For 12 point defects in crystals that contain hafnium, the table gives the change in volume per atom and distance to the site's neighbours as calculated with PET-MAD-S 1.6 in UPET.

| crystal | crystal structure | defect | change in volume (%) | mean distance to neighbours (Å) |
|---|---|---|---|---|
| La2Hf3CN4 | R-3m | 25% O | −0.09 | 2.2849 |
| Zr3HfTiN5 | R3m | 6.67% C | 0.45 | 2.2671 |
| ZrHf2TiSi4 | Pm | 25% Y, +4.5% biaxial strain in the (001) plane | 2.16 | 2.8415 |
| Hf5Al2C3 | R-3m | 20% Nb | −2.24 | 2.2182 |
| Hf3TiAl2C2 | P3m1 | W-doped, cell of 32 atoms | −0.62 | 2.1265 |
| Zr5HfN6 | P-1 | Ti-doped, cell of 24 atoms | −1.59 | 2.2422 |
| ZrHfTi2Si8 | Cm | 12.5% Ta | 0.19 | 2.6940 |
| HfTiSi4 | Amm2 | 25% Ga | 2.40 | 2.6791 |
| HfTi2C3 | P-3m1 | 12.5% W | −0.45 | 2.1820 |
| ZrHf2C2 | R-3m | Sc-doped, cell of 35 atoms | 0.04 | 2.3951 |
| Hf2Al4C5 | R-3m | N-doped, cell of 33 atoms | −0.81 | 2.0434 |
| Hf3Ti4TaSi8 | Pm | 12.5% Al | 1.45 | 2.6472 |

The change in volume per atom ranges from −2.24 % for Hf5Al2C3 with 20% Nb to 2.40 % for HfTiSi4 with 25% Ga. Crystals with a larger distance to the site's neighbours mostly have a larger change in volume per atom as well.

Hf5Al2C3 with 20% Nb and W-doped Hf3TiAl2C2 run against this tendency. Hf5Al2C3 with 20% Nb has the larger distance to the site's neighbours, 2.2182 Å against 2.1265 Å, but its change in volume per atom, −2.24 %, is smaller than the −0.62 % of W-doped Hf3TiAl2C2. For Zr3HfTiN5 with 6.67% C, the distance to the site's neighbours is 2.2671 Å and the change in volume per atom is 0.45 %. For Ti-doped Zr5HfN6, these are 2.2422 Å and −1.59 %. The distance to the site's neighbours is nearly the same, the change in volume per atom clearly is not.